## Calculated density of states near the Fermi level and substitution energy of point defects in crystals that contain nickel

The table lists the density of states near the Fermi level and substitution energy of 9 point defects in crystals that contain nickel, calculated with PBEsol in CP2K.

| crystal | crystal structure | defect | DOS within 0.4 eV of the Fermi level (states/eV per atom) | substitution energy (eV) |
|---|---|---|---|---|
| NiRuSi2 | P4/mmm | Pd-doped, cell of 32 atoms | 0.406 | 1.15 |
| NiPdSi | Amm2 | As-doped, cell of 27 atoms | 0.226 | 1.23 |
| NiPtSi | P-62m | As-doped, cell of 27 atoms | 0.243 | 1.29 |
| NiTe | NiAs type | Cu-doped, +0.5% biaxial strain in the (0001) plane, cell of 32 atoms | 0.615 | 0.35 |
| AlNi2AuSb2 | R3m | Sn-doped, cell of 24 atoms | 0.431 | -0.01 |
| InNi3Sn2 | P6/mmm | Mg-doped, cell of 36 atoms | 0.455 | 0.07 |
| CoNi2Si6 | P-3m1 | Zn-doped, cell of 36 atoms | 0.256 | 3.10 |
| NbAlNi2 | Heusler | Zr-doped, cell of 32 atoms | 0.705 | -0.71 |
| CoNiSi4 | R-3m | In-doped, cell of 24 atoms | 0.224 | 1.58 |

The data show a general trend of density of states near the Fermi level falling with increasing substitution energy. Compared with Sn-doped AlNi2AuSb2, Cu-doped NiTe has a higher substitution energy (0.35 eV against -0.01 eV), while its density of states near the Fermi level is higher (0.615 states/eV per atom against 0.431 states/eV per atom). For the subset of 5 crystals that contain silicon, the mean density of states near the Fermi level is 0.271 states/eV per atom. For the remaining crystals it is 0.551 states/eV per atom.

Defect energies are computed for neutral defects, using the pure elements as the reference for exchanged atoms.